### Calculated values of formation energy and lattice parameter a for crystals of space group R3m that contain arsenic

Using the unnamed code, we computed the formation energy and lattice parameter a of 6 crystals of space group R3m that contain arsenic at the PBE+D3(BJ) level. The results are listed in the table. The column for the mean atomic mass contains values derived from the chemical formulae, not from the calculations.

<table>
<tr><th>crystal</th><th>formation energy (eV/atom)</th><th>mean atomic mass (u)</th><th>a (Å)</th></tr>
<tr><td>As4Te3S3</td><td>-0.113</td><td>78</td><td>3.8195</td></tr>
<tr><td>GaAsTeSe2</td><td>-0.261</td><td>86</td><td>3.8209</td></tr>
<tr><td>BiAsTe2Se</td><td>-0.165</td><td>124</td><td>4.1235</td></tr>
<tr><td>BiAsTe2S</td><td>-0.107</td><td>114</td><td>4.0617</td></tr>
<tr><td>Bi3AsTe3Se3</td><td>-0.253</td><td>132</td><td>4.1782</td></tr>
<tr><td>GePbAs2</td><td>0.161</td><td>107</td><td>3.9811</td></tr>
</table>

Values of the lattice parameter a span the interval between 3.8195 Å, found for As4Te3S3, and 4.1782 Å, found for Bi3AsTe3Se3. The ranking by lattice parameter a coincides entry for entry with the ranking by mean atomic mass. The mean lattice parameter a is 4.1211 Å among the 3 crystals that contain bismuth and 3.8738 Å among the remaining ones. Whether all of these crystals can actually be made is not something these calculations can show, and some are known only on paper.